Computed maximum atomic spin moment and change in volume per atom for point defects in crystals that contain oxygen

This table gives calculated values, not measured ones: the maximum atomic spin moment and change in volume per atom of 11 point defects in crystals that contain oxygen, obtained with HSE06 in the unnamed plane-wave code.

```
crystal    crystal structure                      defect  max. spin moment of an atom (μB)  change in volume (%)
Li2O                    Pnma  Cd-doped, cell of 48 atoms                             0.166                  6.62
ZnAg2SiO4                 Pc  Au-doped, cell of 32 atoms                             0.333                  1.91
KPH2O4                  Fdd2  Ge-doped, cell of 32 atoms                             0.405                  4.37
TiO2                I4_1/amd  As-doped, cell of 30 atoms                             0.419                  6.41
CaTiO3                  Pnma   P-doped, cell of 40 atoms                             0.441                  5.53
Ba2In2O5                Ima2   P-doped, cell of 36 atoms                             0.487                  4.03
SrTiO3                I4/mcm  Si-doped, cell of 40 atoms                             0.663                  6.22
HfSiO4              I4_1/amd                       25% V                             0.978                 −2.81
Ta2O5                   Cmmm  Fe-doped, cell of 28 atoms                             2.380                 −2.89
Al2O3                   R-3c  Cr-doped, cell of 40 atoms                             2.568                  0.92
Si2N2O                Cmc2_1  Co-doped, cell of 40 atoms                             3.096                  1.40
```

A larger change in volume per atom tends to go with a smaller maximum atomic spin moment in this table. Si-doped SrTiO3 departs from this tendency: its change in volume per atom is larger than that of Au-doped ZnAg2SiO4 (6.22 % against 1.91 %), yet its maximum atomic spin moment is larger (0.663 μB against 0.333 μB). Of all entries, Cd-doped Li2O reaches the largest change in volume per atom (6.62 %), while Fe-doped Ta2O5 shows the smallest (−2.89 %).